Results for crystals of space group I-42m that contain selenium: mean nearest-neighbour distance, formation energy and lattice parameter c

Listed below are the mean nearest-neighbour distance, formation energy and lattice parameter c of 9 crystals of space group I-42m that contain selenium, as calculated with PET-MAD-S 1.6+D3(BJ) using UPET.

```
crystal     mean nearest-neighbour distance (Å)  formation energy (eV/atom)  c (Å)
AgAu2PSe4                                 2.384                      0.0273  10.88
Cu2AgPSe4                                 2.335                     -0.1835  10.29
CdCu2GeSe4                                2.427                     -0.3973  10.99
CdCu2SnSe4                                2.457                     -0.4342  11.39
CdCu2SiSe4                                2.365                     -0.4595  10.79
Zn2GeSe4                                  2.391                     -0.6160  10.52
Li2AgPSe4                                 2.337                     -0.6550  10.60
AlCd2AgSe4                                2.482                     -0.7333  11.47
ZnIn2Se4                                  2.497                     -0.7486  11.36
```

Where the lattice parameter c is larger, the mean nearest-neighbour distance is mostly larger too. An exception to this trend is CdCu2SiSe4: its lattice parameter c is larger than that of Zn2GeSe4 (10.79 Å vs 10.52 Å), yet its mean nearest-neighbour distance is smaller (2.365 Å vs 2.391 Å). The lattice parameter c increases steadily in the series CdCu2SiSe4 10.79 Å, CdCu2GeSe4 10.99 Å, CdCu2SnSe4 11.39 Å, where a single element is replaced by successively heavier members of its group. Among the crystals in the table, 3 contain phosphorus. Their mean lattice parameter c is 10.59 Å, while that of the others is 11.09 Å. With 11.47 Å, AlCd2AgSe4 has the largest lattice parameter c of all crystals in the table, whereas the lattice parameter c of Cu2AgPSe4 is smallest, at 10.29 Å.